Calculated density and volume per atom of crystals of two elements

Below are the density and volume per atom of 14 crystals of two elements. None of these numbers comes from experiment. They were all calculated in VASP at the BLYP+D3(BJ) level.

| crystal | structure | density (g/cm³) | volume per atom (Å³) |
|---|---|---|---|
| Al2O3 | Amm2 | 3.30 | 10.27 |
| ZnS | zinc blende | 4.14 | 19.55 |
| LiIn | Fd-3m | 5.46 | 18.52 |
| CdSe | wurtzite | 5.51 | 28.85 |
| SnO | P4/nmm | 6.22 | 17.97 |
| ZrC | rock salt | 6.69 | 12.81 |
| PbS | P6_3mc | 7.35 | 27.04 |
| PbS | R3m | 7.45 | 26.67 |
| NbAs | I4_1md | 8.12 | 17.16 |
| HfSi2 | Cmcm | 8.15 | 15.94 |
| TaSe2 | CdI2 type | 8.90 | 21.08 |
| HfO2 | rutile | 9.22 | 12.64 |
| HgTe | Cmcm | 9.47 | 28.77 |
| HfN | zinc blende | 10.95 | 14.60 |

Start with the extremes. CdSe has the largest volume per atom in the table, at 28.85 Å³. Al2O3 has the smallest, at 10.27 Å³. In this table, knowing the volume per atom of a crystal tells you little about its density. The two are not clearly linked. A crystal's density is its mean atomic mass divided by its volume per atom. In u and Å³, the conversion factor to g/cm³ is 1.6605. Compare two groups. Group one: the 3 crystals that contain oxygen, with a mean volume per atom of 13.63 Å³. Group two: the rest, with 21.00 Å³.